The table below lists the mean nearest-neighbour distance and surface energy of 10 films with (010) faces, all calculated with EAM in LAMMPS 22 Jul 2025.

```json
[
  {"crystal": "Fe3Ni2(010)", "crystal structure": "Fmmm", "film": "7.5 Å", "mean nearest-neighbour distance (Å)": 2.426, "surface energy (J/m²)": 1.62},
  {"crystal": "Fe3Co(010)", "crystal structure": "Immm", "film": "4.0 Å", "mean nearest-neighbour distance (Å)": 2.437, "surface energy (J/m²)": 1.61},
  {"crystal": "CoNiCu(010)", "crystal structure": "Imm2", "film": "7.0 Å", "mean nearest-neighbour distance (Å)": 2.497, "surface energy (J/m²)": 1.82},
  {"crystal": "CoNiPt(010)", "crystal structure": "Imm2", "film": "7.3 Å", "mean nearest-neighbour distance (Å)": 2.513, "surface energy (J/m²)": 2.40},
  {"crystal": "Ni2AgAu(010)", "crystal structure": "C2/m", "film": "5.5 Å", "mean nearest-neighbour distance (Å)": 2.531, "surface energy (J/m²)": 1.32},
  {"crystal": "TaW2Mo3(010)", "crystal structure": "Cmm2", "film": "4.5 Å", "mean nearest-neighbour distance (Å)": 2.703, "surface energy (J/m²)": 2.26},
  {"crystal": "WMo2(010)", "crystal structure": "Cmmm", "film": "20.0 Å", "mean nearest-neighbour distance (Å)": 2.723, "surface energy (J/m²)": 2.46},
  {"crystal": "TaMo(010)", "crystal structure": "Cmmm", "film": "9.3 Å", "mean nearest-neighbour distance (Å)": 2.742, "surface energy (J/m²)": 2.15},
  {"crystal": "TaW(010)", "crystal structure": "Cmmm", "film": "9.3 Å", "mean nearest-neighbour distance (Å)": 2.756, "surface energy (J/m²)": 2.26},
  {"crystal": "Al3Ag(010)", "crystal structure": "R-3m", "film": "7.2 Å", "mean nearest-neighbour distance (Å)": 2.779, "surface energy (J/m²)": 1.08}
]
```

The table spans surface energy values from 1.08 J/m² for Al3Ag(010) up to 2.46 J/m² for WMo2(010). For these crystals, surface energy and mean nearest-neighbour distance do not follow each other in any clear way.